## Table of volume per atom and maximum zone-centre phonon frequency without LO shift for crystals of space group P4/mmm

Below are the volume per atom and maximum zone-centre phonon frequency without LO shift of 9 crystals of space group P4/mmm. The calculations used PET-OMAD-S as implemented in UPET.

| crystal | volume per atom (Å³) | max. phonon at Γ, no LO shift (cm⁻¹) |
|---|---|---|
| MoSiN2 | 9.6 | 499.9 |
| SiH2S | 12.3 | 1343.4 |
| CoMo | 12.6 | 240.3 |
| TaNbRh6 | 14.2 | 226.3 |
| Ti2TaRu3 | 14.6 | 331.1 |
| Au4BN2Cl | 15.4 | 1437.4 |
| Al4CuIr | 16.5 | 393.4 |
| Ca2AsH | 21.2 | 860.5 |
| CdPbSe2 | 25.5 | 122.2 |

The volume per atom ranges from 9.6 Å³ for MoSiN2 to 25.5 Å³ for CdPbSe2. In this table the volume per atom and the maximum zone-centre phonon frequency without LO shift show no clear relation.